Electron affinity, ionisation energy and minimum direct gap of films that contain arsenic

Below are 8 films that contain arsenic. The electron affinity, ionisation energy and minimum direct gap shown for them are PBE results from SIESTA 5.4.2. The geometries were fixed in advance. They had been relaxed with PBEsol.

```
crystal,crystal structure,film,electron affinity (eV),ionisation energy (eV),minimum direct gap (eV)
In3SbAsP(11-20),P3m1,6.5 Å,4.3,4.78,0.600
AlGaAsN(11-20),P3m1,7.1 Å,4.3,4.85,0.604
LiBeAs(100),P4/nmm,14.9 Å,2.8,4.10,1.677
Ga3As2P(11-20),P3m1,9.9 Å,4.1,4.92,1.309
Al6SbAs5(10-10),P31m,12.2 Å,3.7,5.11,1.509
In2AsP(11-20),P3m1,6.3 Å,4.1,5.25,1.520
AlAs(10-10),wurtzite,10.4 Å,3.6,5.23,1.733
Hg2AsI(11-20),R3m,6.7 Å,3.3,5.20,1.930
```

3 of the crystals contain phosphorus. Their average electron affinity comes to 4.2 eV. The other crystals average 3.5 eV. Put the minimum direct gap next to the electron affinity. Where the minimum direct gap is larger, the electron affinity is mostly smaller. Not every pair follows this. For In2AsP(11-20), the minimum direct gap is 1.520 eV, above the 1.509 eV of Al6SbAs5(10-10). But the electron affinity of In2AsP(11-20) is 4.1 eV, which is larger than the 3.7 eV of Al6SbAs5(10-10).